The transverse speed of sound, static permittivity and electronic permittivity of crystals that contain thallium

This table covers 8 crystals that contain thallium. Its columns show the transverse speed of sound, static permittivity and electronic permittivity. Each value is the result of a calculation with PBEsol, done in the unnamed plane-wave code.

```
crystal              structure  transverse speed of sound (km/s)  static relative permittivity  electronic relative permittivity
KTiTlF6                   P3m1                              1.47                          18.4                             2.796
ZnTlF3        cubic perovskite                              2.02                          22.1                             3.547
K2Li3TlI3Br3                Cm                              1.33                          14.1                             3.916
CsKTl2O2                   P-1                              1.27                          10.8                             5.154
CsK3Tl4O4                   P1                              1.35                          10.6                             5.160
Cs3KTl4O4                   P1                              1.27                          11.1                             5.179
NbTlO4                    P2/c                              2.44                          26.7                             6.573
ScTlS2                P6_3/mmc                              2.34                          27.8                             9.387
```

Crystals with a higher transverse speed of sound mostly have a higher static permittivity as well. The rule is not strict, though. CsK3Tl4O4 and Cs3KTl4O4 go against the trend. The transverse speed of sound is 1.35 km/s for CsK3Tl4O4 and 1.27 km/s for Cs3KTl4O4. But the static permittivity is 10.6 for CsK3Tl4O4 and 11.1 for Cs3KTl4O4, so it is lower for CsK3Tl4O4. The 5 crystals that contain potassium have a mean transverse speed of sound of 1.34 km/s. The others average 2.27 km/s.